## Calculated mean nearest-neighbour distance, minimum optical phonon frequency and maximum zone-centre phonon frequency without LO shift of crystals of space group P-6m2

Below are 12 crystals of space group P-6m2 with their mean nearest-neighbour distance, minimum optical phonon frequency and maximum zone-centre phonon frequency without LO shift. All values come from PBEsol calculations run in GPAW.

```
crystal,mean nearest-neighbour distance (Å),min. optical phonon at Γ (cm⁻¹),"max. phonon at Γ, no LO shift (cm⁻¹)"
Cs2YAsSe,3.11,-52.1,223.68
SrAlSn,2.94,-25.7,321.57
AgAu2Sn,2.77,77.9,153.73
AlAu2Sn,2.72,46.6,209.44
Mg4As2Te,2.58,-128.1,416.22
Mg2PCl,2.58,97.0,340.56
K2Be2AsP,2.58,74.1,590.14
Al2CuPt,2.58,83.0,342.06
Ni2SeS,2.39,95.6,244.04
Si3Ge,2.37,64.6,491.41
YNbSN2,2.18,74.3,796.19
TiMoN2,2.14,183.2,626.07
```

There is a general tendency for the mean nearest-neighbour distance to be smaller in crystals where the maximum zone-centre phonon frequency without LO shift is higher. Compare Mg4As2Te and Ni2SeS: the maximum zone-centre phonon frequency without LO shift of Mg4As2Te is higher (416.22 cm⁻¹ against 244.04 cm⁻¹), while its mean nearest-neighbour distance of 2.58 Å is larger than the 2.39 Å of Ni2SeS. Cs2YAsSe and AgAu2Sn also go against the trend: Cs2YAsSe has the higher maximum zone-centre phonon frequency without LO shift (223.68 cm⁻¹ against 153.73 cm⁻¹), yet its mean nearest-neighbour distance is larger than that of AgAu2Sn (3.11 Å against 2.77 Å). Phonon frequencies below zero are imaginary frequencies written with a minus sign. Any such value means this form of the structure is unstable.